# Calculated density of states near the Fermi level and distance to the site's neighbours of point defects in crystals that contain antimony

The table below lists the density of states near the Fermi level and distance to the site's neighbours of 12 point defects in crystals that contain antimony, which I calculated with r2SCAN in VASP 6.6.1.

```
crystal     crystal structure                      defect  DOS within 0.4 eV of the Fermi level (states/eV per atom)  mean distance to neighbours (Å)
In4SbAs2N                Pmm2                     12.5% C                                                        0.1                           2.2046
Ga2SbAs                   R3m  Al-doped, cell of 28 atoms                                                        0.0                           2.5596
Ga3Sb2P                  P3m1                    16.7% Ge                                                        0.2                           2.5703
AlGa2Sb2P                P3m1  Se-doped, cell of 24 atoms                                                        0.2                           2.5953
GaIn2Sb3                 P3m1  Cd-doped, cell of 24 atoms                                                        0.2                           2.7790
Ga2In2Sb3P                R3m                      25% Pb                                                        0.2                           2.7877
PtSb2                    Pa-3                    12.5% Pb                                                        0.3                           2.8104
Pt7Sb                   Fm-3m                    12.5% In                                                        1.0                           2.8229
Mo3Sb7                  Im-3m                     16.7% W                                                        0.6                           2.8569
Nb3Sb                   Pm-3n  As-doped, cell of 32 atoms                                                        0.7                           2.8971
Nb6BiSb                  Pm-3  Sn-doped, cell of 32 atoms                                                        0.7                           2.9688
SnSb                rock salt  As-doped, cell of 32 atoms                                                        0.4                           3.0085
```

Pt7Sb with 12.5% In has the highest density of states near the Fermi level in the table, at 1.0 states/eV per atom, while the lowest density of states near the Fermi level, 0.0 states/eV per atom, belongs to Al-doped Ga2SbAs. In general, the density of states near the Fermi level is higher where the distance to the site's neighbours is larger, though not in every case.

This does not hold for As-doped SnSb and Pt7Sb with 12.5% In. Although the distance to the site's neighbours of As-doped SnSb is larger (3.0085 Å compared with 2.8229 Å), its density of states near the Fermi level of 0.4 states/eV per atom is lower than the 1.0 states/eV per atom of Pt7Sb with 12.5% In. Although their distances to the site's neighbours are almost equal, at 2.8104 Å for PtSb2 with 12.5% Pb and 2.8229 Å for Pt7Sb with 12.5% In, the density of states near the Fermi level differs clearly: 0.3 states/eV per atom against 1.0 states/eV per atom.